## Calculated ionisation energy, minimum direct gap and electron affinity for sheets that contain gallium

For 8 sheets that contain gallium I calculated the ionisation energy, minimum direct gap and electron affinity with PBE+D3(BJ), using SIESTA 5.4.2, and collected the results in the table below.

```
crystal            form  ionisation energy (eV)  minimum direct gap (eV)  electron affinity (eV)
Ga4Te2SeS  single layer                     5.4                      1.5                     3.9
GaSe           4 layers                     5.0                      1.2                     3.9
Ga2SeS         4 layers                     5.3                      1.4                     3.9
GaTe           2 layers                     4.8                      1.4                     3.5
GaInSeS    single layer                     5.9                      1.5                     4.4
GaS        single layer                     5.9                      2.6                     3.4
GaSBr      single layer                     6.2                      1.6                     4.8
GaIn2Se3       2 layers                     5.6                      1.3                     4.4
```

If you sort by minimum direct gap, GaS comes out on top with 2.6 eV and GaSe at the bottom with 1.2 eV. Minimum direct gap and ionisation energy broadly move in the same direction in this set: a larger minimum direct gap tends to come with a higher ionisation energy. For Ga2SeS and GaIn2Se3, the minimum direct gap is 1.4 eV and 1.3 eV, and the ionisation energy is 5.3 eV and 5.6 eV. Here the crystal with the larger minimum direct gap has the lower ionisation energy, against the tendency. If you take the 5 entries that contain selenium, their minimum direct gap averages 1.4 eV. For the others the average is 1.9 eV.